Table of maximum shift of a host atom and outward shift of the neighbours for point defects in crystals that contain oxygen

Listed below are 15 point defects in crystals that contain oxygen. For each, the maximum shift of a host atom and outward shift of the neighbours were calculated with PET-OMat-S, using UPET.

| crystal | crystal structure | defect | max. shift of a host atom (Å) | mean outward shift of neighbours (Å) |
|---|---|---|---|---|
| PbHBrO | Pnma | Pb vacancy, cell of 31 atoms | 0.968 | 0.264 |
| Y2TaNbO8 | P2 | Y vacancy (site 1 of 2), cell of 23 atoms | 0.299 | 0.176 |
| HfTiO4 | C2/m | Hf vacancy, cell of 35 atoms | 0.445 | 0.161 |
| MgZn2O3 | P6_3mc | Mg vacancy, cell of 35 atoms | 0.277 | 0.242 |
| NiN2O6 | Pa-3 | Ni vacancy, cell of 35 atoms | 0.134 | 0.127 |
| CrPdO2 | R-3m | Pd vacancy, cell of 27 atoms | 0.066 | 0.004 |
| ZnIn2O4 | spinel | In vacancy, cell of 27 atoms | 0.240 | 0.197 |
| AlGaGeO5 | Pc | Ge-on-Ga antisite (6-fold site), cell of 32 atoms | 0.076 | -0.052 |
| SnSiO4 | P-42_1m | Si vacancy, cell of 23 atoms | 0.211 | 0.136 |
| GaBO3 | R-3c | Ga-on-B antisite, cell of 40 atoms | 0.283 | 0.273 |
| LiCoO2 | R-3m | Li vacancy, cell of 27 atoms | 0.097 | 0.051 |
| Ba2TiSnO6 | Fm-3m | Ba vacancy, cell of 29 atoms | 0.117 | 0.041 |
| IrO2 | rutile | O vacancy, cell of 23 atoms | 0.205 | -0.128 |
| GaInCu2O4 | P-3m1 | In vacancy, cell of 31 atoms | 0.118 | 0.118 |
| ThTi2O6 | C2/c | Th-on-Ti antisite, cell of 36 atoms | 0.521 | 0.212 |

As a rule, a larger maximum shift of a host atom comes with a larger outward shift of the neighbours. The trend is clear but not strict. The O vacancy in IrO2 and the Li vacancy in LiCoO2 form an exception. The maximum shift of a host atom of the O vacancy in IrO2 is 0.205 Å, against 0.097 Å for the Li vacancy in LiCoO2. The outward shift of the neighbours of the O vacancy in IrO2 is -0.128 Å, which is smaller than the 0.051 Å of the Li vacancy in LiCoO2. The largest value of the maximum shift of a host atom is 0.968 Å, for the Pb vacancy in PbHBrO. The smallest is 0.066 Å, for the Pd vacancy in CrPdO2.